Table of formation energies for crystals that contain cobalt

In this experiment 10 crystals that contain cobalt were calculated with PBE in VASP 6.6.1, and their formation energies are set out below. The mean atomic mass is not a calculated result. It follows directly from the chemical formula.

| crystal | formation energy (eV/atom) | mean atomic mass (u) |
|---|---|---|
| SmCo2Sn2 (P4/nmm) | −0.30 | 101 |
| HoMg2CoCu8 (P6_3/mmc) | −0.15 | 65 |
| TiCrCo2B2 (P-62m) | −0.53 | 40 |
| CaCo2B2 (Fddd) | −0.36 | 36 |
| CoNi2Cu3Rh2 (Fmm2) | 0.09 | 72 |
| Sm4Ga16Co3 (P4/mmm) | −0.51 | 82 |
| Tb5Co2C6 (R-3m) | 0.41 | 76 |
| Co4SiGe (P-6m2) | −0.22 | 56 |
| CoNi2B3 (Amm2) | −0.29 | 35 |
| Zn2Co3Sn (P-3m1) | 0.00 | 71 |

The formation energy and the mean atomic mass show no evident connection here. Tb5Co2C6 shows the highest formation energy in the table (0.41 eV/atom), TiCrCo2B2 the lowest (−0.53 eV/atom). The 3 crystals that contain boron have a mean formation energy of −0.39 eV/atom, the remainder one of −0.10 eV/atom.